### Calculated lattice parameter c, transverse speed of sound, elastic constant C11 and effective hole mass for crystals of space group I-42m

Calculated lattice parameter c, transverse speed of sound, elastic constant C11 and effective hole mass for 16 crystals of space group I-42m are tabulated here. Method: r2SCAN, program: VASP.

| crystal | c (Å) | transverse speed of sound (km/s) | C11 (GPa) | hole mass (mₑ) |
|---|---|---|---|---|
| Cu2HgBr4 | 12.097 | 1.1 | 28 | 0.5 |
| Cu2HgI4 | 12.618 | 1.2 | 30 | 0.5 |
| Ca2InAgSe4 | 12.374 | 1.2 | 45 | 3.6 |
| ZrCdCu2Se4 | 11.447 | 1.6 | 74 | 1.2 |
| Mg2InAgSe4 | 11.764 | 1.9 | 64 | 0.4 |
| Mg2AlCuTe4 | 12.564 | 2.0 | 59 | 0.6 |
| AlCd2AgS4 | 11.004 | 2.1 | 82 | 1.3 |
| In4GeP2Te | 12.348 | 2.3 | 77 | 0.1 |
| Cu2HgSiS4 | 10.271 | 2.4 | 110 | 0.5 |
| In2CdSiAs4 | 11.583 | 2.4 | 93 | 0.1 |
| In4AsP3 | 11.908 | 2.6 | 94 | 0.1 |
| Mg2ScCuS4 | 11.322 | 2.6 | 79 | 2.0 |
| In2CdSnP4 | 11.700 | 2.6 | 96 | 0.2 |
| Ga2CdGeAs4 | 11.368 | 2.7 | 104 | 0.1 |
| Ga2CdSiAs4 | 11.193 | 2.8 | 109 | 0.1 |
| Al4AsP3 | 11.041 | 4.3 | 133 | 0.3 |

Crystals with a higher transverse speed of sound mostly have a higher elastic constant C11. In4AsP3 and Cu2HgSiS4 run against this: In4AsP3 has the higher transverse speed of sound (2.6 km/s against 2.4 km/s), yet its elastic constant C11 is lower, 94 GPa against 110 GPa. Mg2AlCuTe4 against ZrCdCu2Se4 breaks the tendency too. The transverse speed of sound of Mg2AlCuTe4 is higher (2.0 km/s vs. 1.6 km/s), but its elastic constant C11, 59 GPa, is lower than the 74 GPa of ZrCdCu2Se4.